## Calculated mean nearest-neighbour distance and surface energy of films that contain oxygen

The table below lists the mean nearest-neighbour distance and surface energy of 16 films that contain oxygen, calculated with PET-OMAD-S in UPET 0.3.1.

\begin{tabular}{lrrrr}
\hline
crystal & crystal structure & film & mean nearest-neighbour distance (Å) & surface energy (J/m²) \\
\hline
Y2O3(100) & C2/m & 18.2 Å & 2.2132 & 1.21 \\
MoO2(001) & P4\_2/mnm & 5.4 Å & 1.8967 & 1.38 \\
Ga2O3(100) & C2/m & 6.1 Å & 1.8656 & 0.52 \\
Ag2GeO3(100) & Pmmn & 9.1 Å & 1.8839 & 0.62 \\
TiGeO4(010) & Cmmm & 9.8 Å & 1.8784 & 1.17 \\
MgTaNbO6(100) & P-42\_1m & 4.7 Å & 1.8767 & 1.05 \\
YVO4(110) & I4\_1/amd & 10.0 Å & 1.7980 & 0.81 \\
LaTaO4(010) & Cmc2\_1 & 22.5 Å & 2.0305 & 0.45 \\
ScAlO3(001) & Pnma & 7.5 Å & 1.9118 & 1.77 \\
ZnO(001) & rock salt & 14.9 Å & 2.1212 & 0.68 \\
BaSrZr2O6(100) & I-42m & 8.8 Å & 2.1303 & 1.18 \\
ZrO2(100) & P4\_2/nmc & 5.4 Å & 2.0602 & 1.77 \\
SiGeN2O(010) & Cm & 7.5 Å & 1.6903 & 1.94 \\
MgGeO3(001) & C2/m & 11.5 Å & 1.7950 & 1.38 \\
Ti2O3(100) & Pnma & 7.9 Å & 1.9460 & 1.64 \\
ZrTiO4(110) & C2/m & 3.7 Å & 1.8556 & 0.69 \\
\hline
\end{tabular}

There is no obvious connection between the mean nearest-neighbour distance and the surface energy of these crystals.